For 6 crystals with the fluorite structure we collect here the minimum optical phonon frequency and mean nearest-neighbour distance, obtained from calculations with rev-vdW-DF2 in CP2K 2026.2. The mean atomic mass is included for reference. It comes from the formula, not from the calculations.

| crystal | min. optical phonon at Γ (cm⁻¹) | mean atomic mass (u) | mean nearest-neighbour distance (Å) |
|---|---|---|---|
| TiH2 | 1109.6 | 16.63 | 1.905 |
| CaF2 | 236.2 | 26.02 | 2.374 |
| CoSi2 | 328.0 | 38.37 | 2.318 |
| LaH2 | 801.3 | 46.98 | 2.443 |
| CdF2 | 192.8 | 50.14 | 2.361 |
| PtGe2 | 149.0 | 113.45 | 2.647 |

The minimum optical phonon frequency spans a range from 149.0 cm⁻¹ for PtGe2 to 1109.6 cm⁻¹ for TiH2. The mean atomic mass and the minimum optical phonon frequency broadly run against each other: where the mean atomic mass is higher, the minimum optical phonon frequency is usually lower. Compare LaH2 with CaF2. Although LaH2 has the higher mean atomic mass (46.98 u versus 26.02 u), its minimum optical phonon frequency of 801.3 cm⁻¹ is higher than that of CaF2, which is 236.2 cm⁻¹.